Here I report calculated lattice parameter a and elastic constant C44 for 10 crystals of space group Pm-3m that contain boron. All values come from PET-MAD-S 1.6 calculations carried out in UPET.

| crystal | a (Å) | C44 (GPa) |
|---|---|---|
| Ti4BN3 | 4.3024 | 152 |
| Hf4BC3 | 4.6825 | 144 |
| BaB6 | 4.2699 | 100 |
| SrB6 | 4.1859 | 78 |
| KB6 | 4.2126 | 74 |
| LaB6 | 4.1723 | 72 |
| CaB6 | 4.1284 | 55 |
| YB6 | 4.0686 | 53 |
| LuB6 | 4.0571 | 22 |
| ScZn3B | 4.1701 | 9 |

I find the highest elastic constant C44 for Ti4BN3 and the lowest for ScZn3B, at 152 GPa and 9 GPa respectively. A larger lattice parameter a mostly goes along with a higher elastic constant C44 in this set. An exception is found for ScZn3B and YB6: the lattice parameter a of ScZn3B is larger (4.1701 Å against 4.0686 Å), yet its elastic constant C44 is lower (9 GPa against 53 GPa).